For 11 films that contain aluminium, the density of states near the Fermi level, surface energy, work function and mean nearest-neighbour distance given below were calculated with PBE in GPAW.

```
crystal,crystal structure,film,DOS within 0.2 eV of the Fermi level (states/eV per atom),surface energy (J/m²),work function (eV),mean nearest-neighbour distance (Å)
Al2CoNi(110),Pmm2,4.3 Å,0.9,1.3,4.56,2.46
TiAlAgRu(110),F-43m,8.9 Å,0.8,1.5,4.44,2.56
Al2NiCu(110),P4/mmm,6.2 Å,0.4,1.3,4.64,2.50
Al3Ga(100),P2_1/m,6.6 Å,0.4,0.6,4.21,2.84
Mn2Al5(100),P4/mbm,8.8 Å,0.5,1.6,4.11,2.59
Al3NiRu(110),I4mm,4.4 Å,0.6,1.6,4.59,2.48
Al2Ni(001),Immm,8.0 Å,0.6,1.5,4.12,2.57
Al2Ga(001),I4/mmm,17.6 Å,0.4,0.9,4.21,2.87
VAl3(100),I4/mmm,5.7 Å,0.7,1.9,4.40,2.66
AlRh(110),CsCl type,12.7 Å,0.3,1.7,4.87,2.56
Al4W(110),I4/m,13.9 Å,0.6,1.6,4.00,2.67
```

Ordered by mean nearest-neighbour distance, the crystals fall roughly into the reverse order of work function. AlRh(110) is an exception: its mean nearest-neighbour distance is larger than that of Al2CoNi(110) (2.56 Å against 2.46 Å), yet its work function is larger (4.87 eV against 4.56 eV). The same irregularity appears for Al3Ga(100) relative to Mn2Al5(100): a larger mean nearest-neighbour distance of 2.84 Å, compared with 2.59 Å, goes with a larger work function of 4.21 eV, compared with 4.11 eV. Al2Ga(001) has the largest mean nearest-neighbour distance in the table, at 2.87 Å, and Al2CoNi(110) the smallest, at 2.46 Å.